The band gaps shown here for 6 crystals of space group Immm that contain oxygen were obtained by calculation, with HSE06@PBE as the method and GPAW as the program. The crystal structures were relaxed beforehand with LDA. The mean atomic mass comes straight from the formula and is not an outcome of the calculations.

| crystal | band gap (eV) | mean atomic mass (u) |
|---|---|---|
| Zr2GeO6 | 2.37 | 39 |
| Zr2GeSnO8 | 3.80 | 42 |
| SiSn3O8 | 3.54 | 43 |
| GeSn3O8 | 3.00 | 46 |
| Zr2HfO6 | 5.52 | 51 |
| Hf2GeSnO8 | 4.00 | 56 |

As a rule, though not a strict one, the crystals with a higher mean atomic mass are also those with a larger band gap. One exception is GeSn3O8 compared with Zr2GeSnO8. Although the mean atomic mass of GeSn3O8 is higher, at 46 u against 42 u, its band gap of 3.00 eV is smaller than the 3.80 eV of Zr2GeSnO8. No crystal in the table exceeds Zr2HfO6 in band gap, which reaches 5.52 eV there, and none falls below Zr2GeO6, at 2.37 eV.